Results for films that contain titanium: work function, surface energy and net spin moment per atom

Calculations with PBEsol in GPAW yield the work function, surface energy and net spin moment per atom for 6 films that contain titanium. These values make up the table.

```
crystal        crystal structure   film  work function (eV)  surface energy (J/m²)  net moment per atom (μB)
TiAu2(100)                I4/mmm  5.1 Å                 4.3                   2.00                     0.225
HfTiCrN3(010)               Imm2  6.5 Å                 3.1                   1.40                     0.354
TiCr2S4(001)                C2/m  5.3 Å                 4.9                   0.40                     0.467
TiVSi2(010)                 Cmmm  6.3 Å                 3.9                   1.48                     0.125
TiMnSi2(100)              Pmn2_1  7.5 Å                 4.5                   2.08                     0.222
TiAg3(111)            Cu3Au type  7.1 Å                 4.3                   1.11                     0.471
```

The net spin moment per atom mostly falls as the surface energy rises. Compare TiAu2(100) with TiVSi2(010). The surface energy is 2.00 J/m² for TiAu2(100) and 1.48 J/m² for TiVSi2(010). The net spin moment per atom, however, is 0.225 μB for TiAu2(100) and 0.125 μB for TiVSi2(010), so it is larger for TiAu2(100).